## Table of lattice parameter a, density of states near the Fermi level, Fermi velocity and density for crystals of the CsCl type

We calculate the lattice parameter a, density of states near the Fermi level, Fermi velocity and density of 15 crystals of the CsCl type. We use rSCAN and run the calculations in VASP. The table below shows the results.

| crystal | a (Å) | DOS within 0.2 eV of the Fermi level (states/eV per atom) | mean Fermi velocity (×10⁵ m/s) | density (g/cm³) |
|---|---|---|---|---|
| IrMo | 3.1288 | 1.83 | 4.22 | 15.62 |
| ZnRe | 3.0173 | 0.84 | 5.82 | 15.21 |
| HfRu | 3.2224 | 0.19 | 7.73 | 13.87 |
| NbW | 3.2287 | 0.59 | 8.16 | 13.65 |
| TaNb | 3.3097 | 1.43 | 5.50 | 12.54 |
| InPd | 3.2715 | 0.32 | 11.35 | 10.49 |
| LiHg | 3.2915 | 0.29 | 12.44 | 9.66 |
| ZrRu | 3.2581 | 0.26 | 6.67 | 9.23 |
| VRh | 3.0319 | 1.16 | 3.23 | 9.17 |
| AlRu | 2.9808 | 0.75 | 5.86 | 8.03 |
| LiPb | 3.5484 | 0.33 | 14.59 | 7.96 |
| AlPd | 3.0521 | 0.30 | 10.99 | 7.79 |
| LaZn | 3.7482 | 1.01 | 4.06 | 6.44 |
| ScNi | 3.1466 | 0.62 | 6.48 | 5.52 |
| LaMg | 3.9715 | 1.02 | 3.46 | 4.33 |

As a rule, a higher density of states near the Fermi level comes with a lower Fermi velocity. The rule is a tendency, not a law. An exception is LiPb against HfRu: LiPb has the higher density of states near the Fermi level of the two (0.33 states/eV per atom against 0.19 states/eV per atom), yet its Fermi velocity of 14.59 ×10⁵ m/s is higher than that of HfRu (7.73 ×10⁵ m/s).